For 9 crystals of space group R-3c that contain sulfur we compute the mean nearest-neighbour distance and density with PET-MAD-S 1.6, using UPET 0.3.1, and collect the results in the table below. We derive the mean atomic mass from the formula alone, not from the calculations.

```
crystal,mean atomic mass (u),mean nearest-neighbour distance (Å),density (g/cm³)
SO3,20.0,1.670,4.36
ScBS3,30.4,1.975,2.62
Fe2S3,41.6,2.220,5.11
Al2S3,30.0,2.379,2.89
Ga2S3,47.1,2.383,4.31
LaAlS3,52.4,2.487,4.24
ZrHgS3,77.6,2.498,5.67
ZrCdS3,60.0,2.499,4.45
In2S3,65.2,2.563,4.86
```

On the whole, the mean nearest-neighbour distance grows with the mean atomic mass, although the trend admits exceptions. One exception concerns ScBS3 and Al2S3: ScBS3 has the higher mean atomic mass, 30.4 u compared with 30.0 u, but its mean nearest-neighbour distance, 1.975 Å, is smaller than the 2.379 Å of Al2S3. In the series Al2S3 2.379 Å, Ga2S3 2.383 Å, In2S3 2.563 Å, one element descends its group and the mean nearest-neighbour distance climbs with every substitution.